The following table contains calculated values of the density of states near the Fermi level and Fermi velocity for 7 crystals with the rock-salt structure. The calculations were performed in Quantum ESPRESSO with PBE+D2. The mean atomic mass is not a calculated result. It follows directly from the chemical formula.

\begin{tabular}{lrrr}
\hline
crystal & DOS within 0.2 eV of the Fermi level (states/eV per atom) & mean Fermi velocity (×10⁵ m/s) & mean atomic mass (u) \\
\hline
CrN & 1.212 & 2.172 & 33.00 \\
FeS & 1.474 & 3.064 & 43.95 \\
MnS & 0.561 & 5.764 & 43.50 \\
MoN & 0.840 & 6.040 & 54.98 \\
NiS & 0.676 & 6.880 & 45.38 \\
TiN & 0.420 & 7.088 & 30.94 \\
ZrN & 0.337 & 10.092 & 52.62 \\
\hline
\end{tabular}

At 10.092 ×10⁵ m/s, the Fermi velocity of ZrN is the highest in this set. That of CrN, at 2.172 ×10⁵ m/s, is the lowest. The Fermi velocity tends to decrease as the density of states near the Fermi level increases. Crystals whose density of states near the Fermi level is higher mostly show a lower Fermi velocity. One exception is FeS, compared with CrN. Although the density of states near the Fermi level of FeS is higher (1.474 states/eV per atom against 1.212 states/eV per atom), its Fermi velocity (3.064 ×10⁵ m/s) is higher than that of CrN (2.172 ×10⁵ m/s).